# Band gaps for a set of crystals that contain scandium

The table below lists the band gaps of 14 crystals that contain scandium, as calculated with r2SCAN in VASP 6.6.1. The calculations were performed on structures previously relaxed with PBEsol. It should be kept in mind that the mean atomic mass depends only on the formula and is not a computed result.

\begin{tabular}{lrrr}
\hline
crystal & structure & band gap (eV) & mean atomic mass (u) \\
\hline
Sc2GaInSi4O14 & C2 & 4.558 & 27.76 \\
YSc5N6 & P2/m & 0.307 & 33.14 \\
Sc6AlGaC2 & P4/mmm & 0.000 & 39.05 \\
ScGa3B3 & R3m & 0.000 & 40.94 \\
Sc2TaNbO8 & P2 & 4.179 & 40.98 \\
Ba2Sc4ZrNbO12 & Pm & 0.000 & 41.53 \\
YSc2InN4 & R-3m & 1.106 & 43.71 \\
BaSc2SnO6 & R32 & 1.650 & 44.19 \\
ScInN2 & I4\_1/amd & 1.980 & 46.95 \\
Sc6InSnC2 & Fm-3m & 0.000 & 52.73 \\
ScNbPb2O6 & Amm2 & 3.011 & 64.83 \\
ScNbInC & P-6m2 & 0.000 & 66.17 \\
ScTaFe2 & Heusler & 0.000 & 84.40 \\
Sc2GeTe4 & I-4m2 & 0.422 & 96.13 \\
\hline
\end{tabular}

When the band gap is compared with the mean atomic mass, no consistent pattern is found for these crystals. For the 5 crystals that contain oxygen, the band gap averages 2.680 eV. The remaining crystals average 0.424 eV.